Below are the band gap, mean nearest-neighbour distance, surface energy and work function of 7 films that contain antimony. All values come from PBE calculations run in GPAW.

```
crystal          crystal structure    film  band gap (eV)  mean nearest-neighbour distance (Å)  surface energy (J/m²)  work function (eV)
Cu2Sb(100)                  P4/nmm  10.1 Å           0.00                                2.571                  0.749                4.54
BaPtSb(11-20)                P-6m2   9.2 Å           0.00                                2.869                  0.668                3.48
CrSb2(101)                  I4/mcm  10.8 Å           0.00                                2.747                  0.597                4.35
AlSb(100)                    I-4m2  13.7 Å           0.00                                2.798                  0.440                4.11
Hf3Sb(0001)               P6_3/mmc   5.1 Å           0.00                                3.003                  1.195                4.01
ZnInNiSb(11-20)               P3m1   6.4 Å           0.00                                2.551                  0.766                4.51
GaSb(100)                    I-4m2   8.3 Å           0.00                                2.844                  0.348                4.47
```

In this table there is no clear relation between the surface energy and the mean nearest-neighbour distance. Of all the crystals listed, Hf3Sb(0001) has the highest surface energy at 1.195 J/m², while GaSb(100) has the lowest at 0.348 J/m².